We calculated the minimum direct gap and effective hole mass of 8 crystals that contain tellurium with PBE in GPAW. The table collects the results. The structures had been relaxed with PBEsol before these calculations.

<table>
<tr><th>crystal</th><th>structure</th><th>minimum direct gap (eV)</th><th>hole mass (mₑ)</th></tr>
<tr><td>Zn2HgTe2Se</td><td>Imm2</td><td>0.3</td><td>0.09</td></tr>
<tr><td>Ge2SnTe2Se</td><td>P3m1</td><td>0.4</td><td>0.09</td></tr>
<tr><td>Cd4HgTe5</td><td>Imm2</td><td>0.4</td><td>0.11</td></tr>
<tr><td>FeTeS</td><td>Pmn2_1</td><td>0.5</td><td>0.64</td></tr>
<tr><td>Cd2TeS</td><td>P-4m2</td><td>0.6</td><td>0.18</td></tr>
<tr><td>Zn3Cd3Te5S</td><td>Cm</td><td>0.7</td><td>0.21</td></tr>
<tr><td>CeTeO</td><td>half-Heusler</td><td>0.8</td><td>1.21</td></tr>
<tr><td>PbTe2O6</td><td>P2_1/c</td><td>2.0</td><td>2.07</td></tr>
</table>

In general, the effective hole mass is larger for crystals whose minimum direct gap is larger. Compared with FeTeS, Cd2TeS has the larger minimum direct gap (0.6 eV against 0.5 eV), yet its effective hole mass is smaller, at 0.18 mₑ against 0.64 mₑ.